The following table holds the gap between filled and empty levels and maximum atomic spin moment of 10 point defects in crystals that contain nitrogen. All values come from calculations with r2SCAN+rVV10 in VASP 6.6.1. We take the crystal structures as relaxed with PBEsol and do not relax them again.

| crystal | crystal structure | defect | gap between filled and empty levels (eV) | max. spin moment of an atom (μB) |
|---|---|---|---|---|
| ScAlN2 | Cmmm | Al vacancy, +1.6% biaxial strain in the (110) plane, cell of 31 atoms | 0.00 | 0.1 |
| ScGaIn2N4 | P3m1 | Cd-doped, cell of 32 atoms | 0.00 | 0.2 |
| ScInN2 | R-3m | Pb-doped, −2% biaxial strain in the (0001) plane, cell of 28 atoms | 0.00 | 0.2 |
| ScAl7N8 | Cm | 7.14% Hg | 0.17 | 0.2 |
| ZrSi3Ge2N8 | Pm | N vacancy (site 8 of 8), cell of 41 atoms | 0.00 | 0.2 |
| MgGeN2 | Pna2_1 | C-doped, cell of 32 atoms | 1.15 | 0.4 |
| Si3N4 | P6_3/m | C-doped, cell of 42 atoms | 1.66 | 0.4 |
| SiGeN2O | Cm | Ge vacancy, cell of 29 atoms | 0.77 | 0.8 |
| CrH12IN4Cl2 | C2/m | Br-doped, cell of 40 atoms | 2.83 | 2.9 |
| Mg2SiGeN4 | P2_1 | Fe-doped, cell of 32 atoms | 0.33 | 3.2 |

Grouping the 4 crystals that contain scandium gives a mean gap between filled and empty levels of 0.04 eV. Outside this group the mean is 1.12 eV. Crystals with a larger maximum atomic spin moment mostly have a larger gap between filled and empty levels as well. A comparison of Fe-doped Mg2SiGeN4 and C-doped Si3N4 runs against this tendency. Fe-doped Mg2SiGeN4 has the larger maximum atomic spin moment of the two (3.2 μB against 0.4 μB), while its gap between filled and empty levels (0.33 eV) is smaller than that of C-doped Si3N4 (1.66 eV).